# Data brief: formation energy and volume per atom of crystals of space group Pmm2

Below are formation energy and volume per atom of 14 crystals of space group Pmm2. None of the values is measured. They were computed in VASP with rev-vdW-DF2. The mean atomic mass column needs no calculation. The formula alone fixes it.

| crystal | mean atomic mass (u) | formation energy (eV/atom) | volume per atom (Å³) |
|---|---|---|---|
| Pb6Te3Se2S | 151 | -0.4818 | 31.4 |
| WMo3Te8 | 124 | -0.2057 | 25.4 |
| Nb2WMoTe8 | 124 | -0.2935 | 25.8 |
| TaW3Se8 | 114 | -0.6081 | 20.9 |
| TaNbWMoSe8 | 99 | -0.7193 | 21.3 |
| GePb3C4 | 93 | 0.9587 | 17.1 |
| Nb2WMoSe8 | 91 | -0.7362 | 21.2 |
| Nb2ReMoS8 | 60 | -0.9825 | 18.3 |
| TiSiSe2 | 58 | -0.4654 | 20.2 |
| AlGaB2As4 | 52 | 0.4562 | 18.8 |
| TiMnBr2O2 | 49 | -1.9690 | 18.7 |
| GaBPN | 31 | 0.4419 | 16.5 |
| B2AsN | 28 | 0.0629 | 13.6 |
| InB7P8 | 27 | 0.3112 | 17.4 |

- Sorting by volume per atom roughly sorts by mean atomic mass too. The crystals with a larger volume per atom mostly show a higher mean atomic mass.
- The trend fails for AlGaB2As4 and GePb3C4. By volume per atom, AlGaB2As4 is ahead: 18.8 Å³ against 17.1 Å³. By mean atomic mass, the result is lower for AlGaB2As4: 52 u against 93 u.
- Mean volume per atom: 27.5 Å³ for the 3 crystals that contain tellurium, 18.5 Å³ for all others.
- GePb3C4 and InB7P8 match closely in volume per atom (17.1 Å³, 17.4 Å³). They part clearly in mean atomic mass (93 u, 27 u).
- At the top of the volume per atom range is Pb6Te3Se2S, with 31.4 Å³. At the bottom is B2AsN, with 13.6 Å³.